For 12 point defects in crystals that contain lead, the distance to the site's neighbours and change in volume per atom given below were calculated with CHGNet 0.3.0, using the chgnet package.

| crystal | crystal structure | defect | mean distance to neighbours (Å) | change in volume (%) |
|---|---|---|---|---|
| PbSe | rock salt | 6.25% Na | 3.0783 | -1.4 |
| Pb2SO5 | C2/m | 25% In | 2.5649 | -0.5 |
| TaPbSe2 | P-6m2 | 25% W | 2.5790 | -0.4 |
| SnPb4Te5 | R-3m | Bi-doped, cell of 30 atoms | 3.1681 | 0.0 |
| PdPb2 | I4/mcm | 25% Pt | 2.9923 | 0.2 |
| Cs2CdPbCl6 | P4/mmm | Se-doped, cell of 40 atoms | 2.7379 | 0.4 |
| SnPbSeS | Pmm2 | 25% P | 3.0335 | 0.8 |
| PbS | rock salt | Au-doped, cell of 32 atoms | 3.1223 | 1.1 |
| K2Si2Pb2O7 | P-3 | P-doped, cell of 26 atoms | 2.3952 | 6.0 |
| CaMo2PbO8 | I-4 | 12.5% Cl | 2.5183 | 10.6 |
| HfTiPb2O6 | Pmm2 | 16.7% Cl | 2.9535 | 19.5 |
| ScTaPb2O6 | Pmm2 | 16.7% Cl | 2.9582 | 30.8 |

In this table the change in volume per atom and the distance to the site's neighbours show no clear relation.